# Crystals of space group P4/mmm compared by density of states near the Fermi level and formation energy

Below are 8 crystals of space group P4/mmm with their density of states near the Fermi level and formation energy, as calculated using the unnamed plane-wave code with PBEsol.

```
crystal   DOS within 0.2 eV of the Fermi level (states/eV per atom)  formation energy (eV/atom)
La6MgGa                                                        1.28                     −0.1494
TiTa2Mo3                                                       1.08                     −0.1338
Mn4Co3Pd                                                       0.78                      0.0286
ZrNbV2N4                                                       0.74                     −1.2568
InMo3                                                          0.66                      0.2561
IrW                                                            0.43                     −0.2941
Zn2CdCu                                                        0.20                      0.0087
Zn3BN3                                                         0.07                     −0.0392
```

Of all entries, InMo3 has the highest formation energy at 0.2561 eV/atom, while ZrNbV2N4 has the lowest at −1.2568 eV/atom. No clear relation between formation energy and density of states near the Fermi level shows up in this table.